## Status of the volume per atom and density calculations for crystals that contain copper

I have now computed volume per atom and density for 6 crystals that contain copper with PW91, running ABINIT 10.8.3, and the results are collected in the following table. Unlike the other columns, the mean atomic mass needs no calculation beyond the formula.

```
crystal                volume per atom (Å³)  mean atomic mass (u)  density (g/cm³)
MgCuBi (half-Heusler)                 22.17                  98.9            7.412
MgCuSb (half-Heusler)                 20.30                  69.9            5.717
MgCuSn (half-Heusler)                 20.24                  68.9            5.648
CuAgCl2 (P4/mmm)                      19.71                  60.6            5.103
KCuCl2 (P4/mmm)                       24.45                  43.4            2.946
NaCuCl2 (P4/mmm)                      19.52                  39.4            3.348
```

Broadly, a crystal with a higher density also has a higher mean atomic mass in these results. The trend fails for NaCuCl2 and KCuCl2. NaCuCl2 leads in density, 3.348 g/cm³ to 2.946 g/cm³, and yet its mean atomic mass of 39.4 u is lower than the 43.4 u of KCuCl2. I find KCuCl2 to be the less dense crystal despite its heavier atoms. Each atom takes up more room (24.45 Å³ for KCuCl2, 19.52 Å³ for NaCuCl2), and because density is the mean atomic mass divided by the volume per atom, the extra room outweighs the extra mass. For the 3 entries that contain chlorine, I get a mean density of 3.799 g/cm³. The other crystals give a mean of 6.259 g/cm³. MgCuBi comes out with the highest density in the table, 7.412 g/cm³, while the lowest density, 2.946 g/cm³, belongs to KCuCl2.